### Calculated effective electron mass and band gap of crystals that contain oxygen

Listed here are effective electron mass and band gap for 15 crystals that contain oxygen. They were obtained from calculations with VASP at the LAK level. The input structures were relaxed with r2SCAN prior to this work. Unlike the other columns, the mean atomic mass is obtained from the formula and not computed.

```json
[
  {"crystal": "Y3AlO6 (R-3)", "electron mass (mₑ)": 2.210, "band gap (eV)": 5.203, "mean atomic mass (u)": 39.0},
  {"crystal": "LuTaO4 (P2/c)", "electron mass (mₑ)": 2.071, "band gap (eV)": 4.768, "mean atomic mass (u)": 70.0},
  {"crystal": "Nb2GaInO8 (P2)", "electron mass (mₑ)": 1.706, "band gap (eV)": 3.784, "mean atomic mass (u)": 41.5},
  {"crystal": "KLiTa2O6 (R3m)", "electron mass (mₑ)": 1.379, "band gap (eV)": 2.238, "mean atomic mass (u)": 50.4},
  {"crystal": "CsRbBr2O6 (R3m)", "electron mass (mₑ)": 0.815, "band gap (eV)": 4.495, "mean atomic mass (u)": 47.4},
  {"crystal": "Sr2Cl2O (Cmmm)", "electron mass (mₑ)": 0.599, "band gap (eV)": 3.797, "mean atomic mass (u)": 52.4},
  {"crystal": "SnSiO4 (F-43m)", "electron mass (mₑ)": 0.509, "band gap (eV)": 3.725, "mean atomic mass (u)": 35.1},
  {"crystal": "TaNbAg2O6 (R-3)", "electron mass (mₑ)": 0.497, "band gap (eV)": 2.029, "mean atomic mass (u)": 58.6},
  {"crystal": "HfSi2SnO8 (P2)", "electron mass (mₑ)": 0.474, "band gap (eV)": 4.543, "mean atomic mass (u)": 40.1},
  {"crystal": "CaLi2Ta2O7 (I4/mmm)", "electron mass (mₑ)": 0.468, "band gap (eV)": 2.895, "mean atomic mass (u)": 44.0},
  {"crystal": "Na2ZnSiO4 (C222_1)", "electron mass (mₑ)": 0.430, "band gap (eV)": 3.837, "mean atomic mass (u)": 25.4},
  {"crystal": "HfSnO4 (P2_12_12)", "electron mass (mₑ)": 0.402, "band gap (eV)": 4.064, "mean atomic mass (u)": 60.2},
  {"crystal": "Sc2CdO4 (spinel)", "electron mass (mₑ)": 0.397, "band gap (eV)": 3.584, "mean atomic mass (u)": 38.0},
  {"crystal": "BaSrHfSnO6 (P4_2/m)", "electron mass (mₑ)": 0.390, "band gap (eV)": 5.221, "mean atomic mass (u)": 61.8},
  {"crystal": "Ba2ZrPbO6 (Fm-3m)", "electron mass (mₑ)": 0.372, "band gap (eV)": 2.776, "mean atomic mass (u)": 66.9}
]
```

Within this set, the band gap does not follow the effective electron mass in any evident way. In this table the effective electron mass is largest for Y3AlO6 and smallest for Ba2ZrPbO6, with values of 2.210 mₑ and 0.372 mₑ. A similar effective electron mass does not imply a similar band gap: Sc2CdO4 and BaSrHfSnO6 have effective electron masses of 0.397 mₑ and 0.390 mₑ, but band gaps of 3.584 eV and 5.221 eV.